I've put the minimum direct gaps of 13 crystals that contain nitrogen into the table below. The figures come from PBEsol calculations run in GPAW. Bear in mind that the structures were relaxed with a different method, PBE, before these runs. Unlike the other values, the mean atomic mass does not depend on the calculations, only on the formula.

| crystal | minimum direct gap (eV) | mean atomic mass (u) |
|---|---|---|
| Zr3Si3N8 (Pm) | 1.89 | 34 |
| Be2InN2Cl (P-6m2) | 0.79 | 33 |
| ScAlInN3 (Cm) | 1.85 | 38 |
| ZnGeN2 (Pna2_1) | 1.66 | 42 |
| Y3InN4 (C2/m) | 1.37 | 55 |
| Ge2SnN4 (Pm) | 0.84 | 46 |
| Sc5GaN6 (C2/m) | 0.77 | 32 |
| Sc3Al2BN6 (P3m1) | 2.64 | 24 |
| Sc3InN4 (Cmmm) | 0.70 | 38 |
| Y3Al2BN6 (P3m1) | 1.89 | 35 |
| Sc2InN3 (P-3m1) | 2.06 | 41 |
| Sc3InN4 (P-43m) | 2.09 | 38 |
| Cs2CdFeGe6N6 (Fm-3m) | 1.61 | 60 |

Of all the crystals here, Sc3Al2BN6 has the largest minimum direct gap (2.64 eV) and Sc3InN4 (Cmmm) the smallest (0.70 eV). The mean atomic mass and the minimum direct gap seem to vary quite independently of each other in these crystals.